## Density of states near the Fermi level, degree of spin polarisation near the Fermi level and maximum atomic spin moment across crystals that contain nickel

Below are calculated values of the density of states near the Fermi level, degree of spin polarisation near the Fermi level and maximum atomic spin moment for 11 crystals that contain nickel. The method throughout was vdW-DF, run in SIESTA. The geometries used here come from an earlier relaxation with PBEsol. No calculation was needed for the mean atomic mass, which is fixed by the formula.

```
crystal     structure  DOS within 0.2 eV of the Fermi level (states/eV per atom)  degree of spin polarisation (%)  mean atomic mass (u)  max. spin moment of an atom (μB)
AlNi7          I4/mmm                                                      1.247                             68.6                  54.7                              0.45
CoNiSn           P3m1                                                      0.861                             23.6                  78.8                              0.65
Ni3Pd            R-3m                                                      1.581                             76.5                  70.6                              0.69
Ni2Pd            C2/c                                                      1.586                             80.6                  74.6                              0.72
InCoNi           P3m1                                                      0.980                             45.8                  77.5                              0.99
AlCo2Ni        P2_1/m                                                      0.881                             37.4                  50.9                              1.28
CoNi6            C2/m                                                      1.306                             76.3                  58.7                              1.65
FeCo2Ni3         P4mm                                                      1.069                             67.4                  58.3                              2.53
Fe6CoNi          Amm2                                                      0.942                             39.2                  56.6                              2.53
MnFeCo3Ni3      P-4m2                                                      1.115                              6.0                  58.0                              2.85
MnFeNi3Pt3       Pmm2                                                      0.674                             28.3                 109.0                              3.49
```

The density of states near the Fermi level is highest for Ni2Pd (1.586 states/eV per atom) and lowest for MnFeNi3Pt3 (0.674 states/eV per atom). On the whole, crystals with a higher density of states near the Fermi level also have a higher degree of spin polarisation near the Fermi level. The tendency is not without exceptions. Compare MnFeCo3Ni3 and AlCo2Ni. Although MnFeCo3Ni3 has the higher density of states near the Fermi level (1.115 states/eV per atom, with 0.881 states/eV per atom for AlCo2Ni), its degree of spin polarisation near the Fermi level is lower, at 6.0 % against 37.4 %. Averaged over the 4 crystals that contain iron, the density of states near the Fermi level is 0.950 states/eV per atom. For the remainder the average is 1.206 states/eV per atom.